The table lists the work function and surface energy of 8 films that contain gold, calculated with PBEsol in VASP.

```
crystal            crystal structure    film  work function (eV)  surface energy (J/m²)
In4Au(110)                      Ccce   8.3 Å               4.023                    0.6
MgAu2Sn2Pb(11-20)                R3m   6.9 Å               4.148                    0.7
InAu2Bi(11-20)                 P-6m2   4.4 Å               4.168                    0.7
InAu(110)                     P4/mmm  10.4 Å               4.321                    0.5
InAg2Au(11-20)                  P3m1   9.0 Å               4.335                    0.7
Cu2AuSn(010)                    Cmcm   9.6 Å               4.599                    0.9
InAgAu(11-20)                    R3m   4.7 Å               4.653                    0.8
LiAu3(111)                Cu3Au type   4.6 Å               4.890                    0.9
```

- LiAu3(111) had the largest work function in the table (4.890 eV), and In4Au(110) had the smallest work function (4.023 eV).
- As a tendency, the work function was larger for crystals with a higher surface energy.
- MgAu2Sn2Pb(11-20) and InAu(110) did not follow this tendency. MgAu2Sn2Pb(11-20) had the higher surface energy of the two (0.7 J/m² against 0.5 J/m²), but its work function of 4.148 eV was smaller than the 4.321 eV of InAu(110).